Calculation of minimum optical phonon frequency, shear modulus, volume per atom and density for crystals of space group Amm2 that contain gold

Calculated values of the minimum optical phonon frequency, shear modulus, volume per atom and density are reported here for 9 crystals of space group Amm2 that contain gold. All calculations were carried out in MACE at the MACE-MPA-0 level.

| crystal | min. optical phonon at Γ (cm⁻¹) | shear modulus (GPa) | volume per atom (Å³) | density (g/cm³) |
|---|---|---|---|---|
| CdAu2GeTe4 | 12 | 7 | 33.3 | 6.785 |
| Ta2Au2P3Cl3 | 26 | 22 | 19.6 | 8.079 |
| In5Au3Sn3Sb | 18 | 6 | 27.1 | 8.384 |
| La2Al4Ag3Au3 | 27 | 41 | 20.2 | 8.886 |
| Hf3Ti3Al2Au | 57 | 41 | 18.7 | 9.154 |
| Au4SiGeSb4 | 19 | 9 | 24.3 | 9.395 |
| In2Ag8AuSb | 35 | 16 | 19.6 | 9.976 |
| Ag3Au3Sn2 | 31 | 12 | 19.6 | 12.206 |
| In3Ni5AgAu7 | 27 | 16 | 16.5 | 13.324 |

A mean shear modulus of 10 GPa is found for the 3 crystals that contain antimony, compared with 23 GPa for the rest. Crystals with a higher minimum optical phonon frequency tend to have a higher shear modulus as well. This tendency is not followed by Ag3Au3Sn2 and Ta2Au2P3Cl3. Although Ag3Au3Sn2 has the higher minimum optical phonon frequency (31 cm⁻¹, compared with 26 cm⁻¹ for Ta2Au2P3Cl3), its shear modulus of 12 GPa is lower than the 22 GPa of Ta2Au2P3Cl3.